### Calculated densities of states near the Fermi level for crystals of space group Cmmm

What you see in the table are the densities of states near the Fermi level of 10 crystals of space group Cmmm, calculated with PBEsol using GPAW. Unlike the other columns, the mean atomic mass is fixed by the formula alone.

| crystal | DOS within 0.2 eV of the Fermi level (states/eV per atom) | mean atomic mass (u) |
|---|---|---|
| LaBi2 | 0.530 | 185.62 |
| Hf2W | 1.317 | 180.27 |
| Zr2W | 1.328 | 122.10 |
| InAg | 0.285 | 111.34 |
| TaSbSe4 | 0.273 | 103.10 |
| Ti2W | 1.596 | 93.19 |
| PtRhO4 | 0.646 | 60.33 |
| MgSc2V2Cd | 0.690 | 54.75 |
| Ti2GeO | 0.359 | 46.09 |
| ZrTi2NbN4 | 0.414 | 41.99 |

Of all the crystals here, Ti2W has the highest density of states near the Fermi level, at 1.596 states/eV per atom, and TaSbSe4 has the lowest, at 0.273 states/eV per atom. In this table there is no clear connection between the mean atomic mass and the density of states near the Fermi level.